### Calculated band gaps of crystals that contain silicon

I have now computed band gaps for 11 crystals that contain silicon with HSE06, running VASP, and the results are collected in the following table. The column of mean atomic mass is derived from the formula of each crystal rather than calculated.

| crystal | band gap (eV) | mean atomic mass (u) |
|---|---|---|
| SiO2 (I-42d) | 7.73 | 20.0 |
| SiO2 (P4_32_12) | 7.52 | 20.0 |
| SiO2 (P6_322) | 7.34 | 20.0 |
| SiO2 (P4_2/nmc) | 7.15 | 20.0 |
| SiS2 (Ibam) | 3.90 | 30.7 |
| SiC (zinc blende) | 2.23 | 20.0 |
| Ca2Si (antifluorite) | 1.03 | 36.1 |
| SiGe (wurtzite) | 0.98 | 50.4 |
| Si3Ge (P-4m2) | 0.96 | 39.2 |
| SiTe2 (R3m) | 0.00 | 94.4 |
| Mg2ZrSi2 (P4/mmm) | 0.00 | 39.2 |

I see a general tendency for a higher mean atomic mass to go with a smaller band gap. The trend fails for SiGe and Mg2ZrSi2. SiGe leads in mean atomic mass, 50.4 u to 39.2 u, and yet its band gap of 0.98 eV is larger than the 0.00 eV of Mg2ZrSi2. I split the table: the mean band gap is 7.44 eV for the 4 crystals that contain oxygen and 1.30 eV for the remaining ones.